Results for single layers: effective electron mass and minimum direct gap

For 11 single layers, the table shows effective electron mass and minimum direct gap. These are results of r2SCAN calculations run in VASP 6.6.1.

```json
[
  {"crystal": "InI3", "electron mass (mₑ)": 1.31, "minimum direct gap (eV)": 2.3},
  {"crystal": "MgCl2", "electron mass (mₑ)": 0.40, "minimum direct gap (eV)": 7.1},
  {"crystal": "ScBiSb2Se6", "electron mass (mₑ)": 0.22, "minimum direct gap (eV)": 1.6},
  {"crystal": "HfSn2Se3S3", "electron mass (mₑ)": 0.35, "minimum direct gap (eV)": 1.3},
  {"crystal": "Mg2Br3F", "electron mass (mₑ)": 0.55, "minimum direct gap (eV)": 3.1},
  {"crystal": "GeO", "electron mass (mₑ)": 0.63, "minimum direct gap (eV)": 3.3},
  {"crystal": "HgBr2", "electron mass (mₑ)": 0.56, "minimum direct gap (eV)": 2.5},
  {"crystal": "ZnI2", "electron mass (mₑ)": 0.39, "minimum direct gap (eV)": 2.8},
  {"crystal": "Sb6Te4Se4S", "electron mass (mₑ)": 0.13, "minimum direct gap (eV)": 1.1},
  {"crystal": "Al4TeSe2S", "electron mass (mₑ)": 0.45, "minimum direct gap (eV)": 2.0},
  {"crystal": "In4TeSe2S", "electron mass (mₑ)": 0.21, "minimum direct gap (eV)": 1.7}
]
```

The minimum direct gap and the effective electron mass broadly rise together in this table. One exception: MgCl2 has a larger minimum direct gap than InI3, 7.1 eV against 2.3 eV, but a smaller effective electron mass, 0.40 mₑ against 1.31 mₑ. Mean effective electron mass: 0.27 mₑ for the 5 crystals that contain selenium, 0.64 mₑ for the rest. The effective electron mass ranges from 0.13 mₑ for Sb6Te4Se4S to 1.31 mₑ for InI3.